### Crystals of space group C2 that contain oxygen: band gaps

The table lists the band gaps of 14 crystals of space group C2 that contain oxygen, calculated with PBEsol in VASP 6.6.1. Relaxation of the crystal structures was done first, with PBE. The mean atomic mass is not a calculated result but follows from the formula.

```
crystal       mean atomic mass (u)  band gap (eV)
CsRbTl2Bi4O8                    99            2.1
Hf2GeO6                         58            4.3
Zr3Hf3Ge2O16                    50            4.1
Zr3Hf3Ti2O16                    48            3.3
Zr3Hf3Si2O16                    47            4.1
K4IrRuO6                        45            0.0
Zr2GeO6                         39            4.5
CdSi2SnO7                       36            2.5
Li4IrRuO6                       35            0.0
Si2GeSnO8                       31            3.3
Si2SnO6                         30            3.2
Ti2GeO6                         29            3.7
Si4GeSnO12                      28            3.6
SiO2                            20            5.7
```

The band gap follows no single direction along Ti2GeO6 3.7 eV, Zr2GeO6 4.5 eV, Hf2GeO6 4.3 eV, where only one element changes down its group. No clear link between the band gap and the mean atomic mass appears in these data.